UPET was used with PET-OMat-S for all entries. The table holds formation energy, density, volume per atom and lattice parameter b. It covers 13 crystals of space group P2_1 that contain germanium. Keep one limit in mind. The calculations do not show which crystals can be made. Some exist only in theory.

```json
[
  {"crystal": "PdWGe2", "formation energy (eV/atom)": -0.0651, "density (g/cm³)": 11.4, "volume per atom (Å³)": 15.8, "b (Å)": 4.9203},
  {"crystal": "MnFeGe2", "formation energy (eV/atom)": -0.1152, "density (g/cm³)": 8.1, "volume per atom (Å³)": 13.2, "b (Å)": 4.7164},
  {"crystal": "FePtGe2", "formation energy (eV/atom)": -0.1489, "density (g/cm³)": 11.1, "volume per atom (Å³)": 14.8, "b (Å)": 4.7198},
  {"crystal": "CoIrGe2", "formation energy (eV/atom)": -0.1806, "density (g/cm³)": 11.6, "volume per atom (Å³)": 14.1, "b (Å)": 4.7855},
  {"crystal": "NbMnGe2", "formation energy (eV/atom)": -0.1936, "density (g/cm³)": 7.7, "volume per atom (Å³)": 15.9, "b (Å)": 5.0246},
  {"crystal": "FePtSiGe", "formation energy (eV/atom)": -0.2798, "density (g/cm³)": 10.6, "volume per atom (Å³)": 13.8, "b (Å)": 4.7056},
  {"crystal": "FePdSiGe", "formation energy (eV/atom)": -0.2843, "density (g/cm³)": 8.1, "volume per atom (Å³)": 13.4, "b (Å)": 4.7031},
  {"crystal": "FeNiSiGe", "formation energy (eV/atom)": -0.3159, "density (g/cm³)": 7.5, "volume per atom (Å³)": 11.9, "b (Å)": 4.5781},
  {"crystal": "CoNiSiGe", "formation energy (eV/atom)": -0.3273, "density (g/cm³)": 7.6, "volume per atom (Å³)": 12.0, "b (Å)": 4.5893},
  {"crystal": "Pd2SiGe", "formation energy (eV/atom)": -0.3739, "density (g/cm³)": 8.4, "volume per atom (Å³)": 15.5, "b (Å)": 4.7780},
  {"crystal": "Co2SiGe", "formation energy (eV/atom)": -0.3837, "density (g/cm³)": 7.8, "volume per atom (Å³)": 11.7, "b (Å)": 4.5337},
  {"crystal": "Pd4Ge2SnPb", "formation energy (eV/atom)": -0.4146, "density (g/cm³)": 9.9, "volume per atom (Å³)": 18.7, "b (Å)": 6.3750},
  {"crystal": "Ru2SiGe", "formation energy (eV/atom)": -0.4181, "density (g/cm³)": 9.0, "volume per atom (Å³)": 14.0, "b (Å)": 4.8116}
]
```

Among these crystals, Pd4Ge2SnPb has the largest lattice parameter b. Co2SiGe has the smallest one. The volume per atom and the lattice parameter b tend to rise together. A larger volume per atom usually comes with a larger lattice parameter b. Some crystals may not follow. Not every pair fits. FePtGe2 has the larger volume per atom, 14.8 Å³ compared with 14.0 Å³ for Ru2SiGe. Its lattice parameter b, 4.7198 Å, is smaller than the 4.8116 Å of Ru2SiGe. Here the lattice parameter b grows steadily: FeNiSiGe 4.5781 Å, FePdSiGe 4.7031 Å, FePtSiGe 4.7056 Å. The only change is one element, going down its group.